Using UPET 0.3.1 at the PET-OMat-S+D3(BJ) level, we have calculated the volume per atom, shear modulus, elastic constant C12 and Poisson's ratio of 11 crystals that contain antimony, and the table below sets them side by side.

```
crystal        structure  volume per atom (Å³)  shear modulus (GPa)  C12 (GPa)  Poisson's ratio
Sb2Te3              R-3m                 31.93                15.22      12.38             0.25
In2SbI            P6_3mc                 40.04                 7.54      12.72             0.31
CsZnSb             P-6m2                 35.81                17.71      19.03             0.21
Na3SbS3              R3c                 21.71                17.64      21.88             0.25
Sb2S3               R-3m                 23.86                19.92      29.43             0.28
InSb            wurtzite                 35.13                16.72      31.84             0.31
AlIn3Sb3As           R3m                 31.76                21.80      32.44             0.30
Cu3SbS3              R3c                 17.22                18.21      36.21             0.34
Ga4In4Sb4As3P       P3m1                 28.30                26.03      38.72             0.29
AlInSbAs            P3m1                 28.58                25.19      40.59             0.30
Hf2InPt2Sb         I-42d                 20.98                67.92     111.03             0.30
```

In most cases, a crystal with a higher shear modulus also has a higher elastic constant C12, though this should be read as a tendency rather than a strict rule. The tendency does not hold for CsZnSb and InSb. With a higher shear modulus (17.71 GPa against 16.72 GPa), CsZnSb still has a lower elastic constant C12 (19.03 GPa against 31.84 GPa). The elastic constant C12 is highest for Hf2InPt2Sb, where it reaches 111.03 GPa, and lowest for Sb2Te3, where it comes to 12.38 GPa. Calculations of this kind do not tell us whether all of these crystals can actually be made, and some of them exist only on paper.